**Comparing elastic constant C44, elastic constant C12, density and maximum zone-centre phonon frequency without LO shift across crystals that contain gallium**

For 8 crystals that contain gallium, we worked out the elastic constant C44, elastic constant C12, density and maximum zone-centre phonon frequency without LO shift. The method was PET-OMat-S, and the program was UPET 0.3.1. The table shows the values.

```
crystal	C44 (GPa)	C12 (GPa)	density (g/cm³)	max. phonon at Γ, no LO shift (cm⁻¹)
MnGa2SiO6 (P-6m2)	39.6	243	4.8	855.5
Ta3Ga2Mo3C4 (P3m1)	146.3	120	10.9	641.0
Al3Ga2As2P3 (R3m)	39.1	44	3.5	440.0
Al4Ga4Sb5As3 (P3m1)	25.5	34	4.6	347.6
AlGaAg (R-3m)	7.8	53	5.8	229.4
Ga7Mo (Fm-3m)	2.0	71	7.4	203.2
Ga4InBi5 (R3m)	14.7	24	6.8	170.2
GaInPt (half-Heusler)	21.2	71	10.2	147.5
```

- MnGa2SiO6 has the highest maximum zone-centre phonon frequency without LO shift in the table, at 855.5 cm⁻¹. GaInPt has the lowest maximum zone-centre phonon frequency without LO shift, at 147.5 cm⁻¹.
- In most cases, a higher maximum zone-centre phonon frequency without LO shift goes with a higher elastic constant C44. There may be exceptions.
- AlGaAg does not fit the trend when compared with GaInPt. It has the higher maximum zone-centre phonon frequency without LO shift of the two (229.4 cm⁻¹ and 147.5 cm⁻¹). However, its elastic constant C44 is lower (7.8 GPa and 21.2 GPa).

We cannot tell from these calculations whether every crystal here can be made. Some are only on paper.